We computed maximum gap near the Fermi level and distance to the site's neighbours with PBEsol in VASP 6.6.1 for 14 fluorine-doped crystals, and the table gives the results.

| crystal | crystal structure | defect | max. gap near the Fermi level (eV) | mean distance to neighbours (Å) |
|---|---|---|---|---|
| LaTaO4 | Cmc2_1 | F-doped, cell of 24 atoms | 3.3 | 2.1506 |
| Sc2O3 | P-3m1 | F-doped, cell of 30 atoms | 3.6 | 2.2123 |
| Al2SiO5 | Pnma | F-doped, cell of 32 atoms | 4.5 | 1.7792 |
| LuY2ScO6 | P3m1 | F-doped, cell of 30 atoms | 3.9 | 2.2921 |
| Li6BrCl5 | P2/m | F-doped, cell of 24 atoms | 4.7 | 2.4243 |
| HfO2 | P4_2/nmc | F-doped, cell of 24 atoms | 4.4 | 2.1311 |
| ZrO2 | P2_1/c | F-doped, cell of 24 atoms | 3.6 | 2.2002 |
| BaSr2Hf3O9 | P4/mmm | F-doped, cell of 30 atoms | 3.7 | 2.2391 |
| TiSi3O8 | Immm | F-doped, cell of 36 atoms | 1.9 | 1.9887 |
| Ba3ZrTi2O9 | Cmm2 | F-doped, cell of 30 atoms | 2.3 | 2.1758 |
| SrTiO3 | P4/mbm | F-doped, cell of 30 atoms | 1.9 | 2.0913 |
| Mg7ZnO8 | P2/m | F-doped, cell of 32 atoms | 3.2 | 2.2230 |
| ZrTiPb2O6 | I4mm | F-doped, cell of 30 atoms | 2.4 | 2.2239 |
| SiO2 | rutile | F-doped, cell of 24 atoms | 4.2 | 1.9692 |

The maximum gap near the Fermi level and the distance to the site's neighbours appear to vary independently across this table. Averaged over the 4 crystals that contain titanium, the maximum gap near the Fermi level is 2.1 eV, compared with 3.9 eV for the rest.